# Poisson's ratio, Young's modulus, bulk modulus and lattice parameter a of crystals with the cubic perovskite structure

Listed here are 8 crystals with the cubic perovskite structure together with their Poisson's ratio, Young's modulus, bulk modulus and lattice parameter a, each obtained from a PET-OMAD-S calculation in UPET.

| crystal | Poisson's ratio | Young's modulus (GPa) | bulk modulus (GPa) | a (Å) |
|---|---|---|---|---|
| CaWO3 | 0.41 | 110.58 | 207.64 | 3.936 |
| SrWO3 | 0.37 | 164.16 | 205.56 | 3.971 |
| KMgH3 | 0.15 | 73.52 | 35.47 | 3.977 |
| BaWO3 | 0.33 | 212.68 | 202.96 | 4.029 |
| SrSnO3 | 0.25 | 229.29 | 152.73 | 4.059 |
| BaSnO3 | 0.23 | 233.22 | 145.73 | 4.126 |
| CsPbCl3 | 0.33 | 26.25 | 25.27 | 5.617 |
| TlPbBr3 | 0.38 | 15.66 | 22.61 | 5.810 |

Crystals with a larger lattice parameter a tend to have a lower bulk modulus, though the trend is not strict. Compare SrSnO3 with KMgH3. The former has the larger lattice parameter a, 4.059 Å against 3.977 Å, but its bulk modulus is higher, 152.73 GPa against 35.47 GPa.

Going down the group, the lattice parameter a rises without interruption, as the series CaWO3 3.936 Å, SrWO3 3.971 Å, BaWO3 4.029 Å shows. Although KMgH3 and BaWO3 are almost equal in lattice parameter a (3.977 Å and 4.029 Å), they differ markedly in bulk modulus (35.47 GPa and 202.96 GPa).